Elastic constant C13, Poisson's ratio, volume per atom and Debye temperature across a set of crystals that contain chromium

Below are the elastic constant C13, Poisson's ratio, volume per atom and Debye temperature of 8 crystals that contain chromium. All values come from calculations with PET-OMat-S in UPET.

| crystal | structure | C13 (GPa) | Poisson's ratio | volume per atom (Å³) | elastic Debye temperature (K) |
|---|---|---|---|---|---|
| Nb2CrCo3 | P6_3/mmc | 123.8 | 0.29 | 12.948 | 468 |
| ZrTiCr2N4 | P4/mmm | 83.1 | 0.24 | 10.134 | 676 |
| TiCrCN | R3m | 123.4 | 0.29 | 9.404 | 679 |
| ZrCrMo4N6 | P3m1 | 207.5 | 0.25 | 10.187 | 703 |
| Cr3Re | P4/mmm | 163.3 | 0.29 | 12.566 | 472 |
| Na3CrI6 | P-31c | 8.4 | 0.33 | 37.886 | 110 |
| Cr2WMoN4 | P3m1 | 150.6 | 0.23 | 9.295 | 686 |
| Cr4GaSiC2 | P-6m2 | 130.9 | 0.26 | 10.879 | 615 |

Where the Debye temperature is higher, the volume per atom is usually smaller. An exception is ZrCrMo4N6 against TiCrCN: ZrCrMo4N6 has the higher Debye temperature of the two (703 K against 679 K), yet its volume per atom of 10.187 Å³ is larger than that of TiCrCN (9.404 Å³). Of the entries, 4 contain nitrogen, and their mean volume per atom is 9.755 Å³, compared with 18.570 Å³ for the remaining crystals.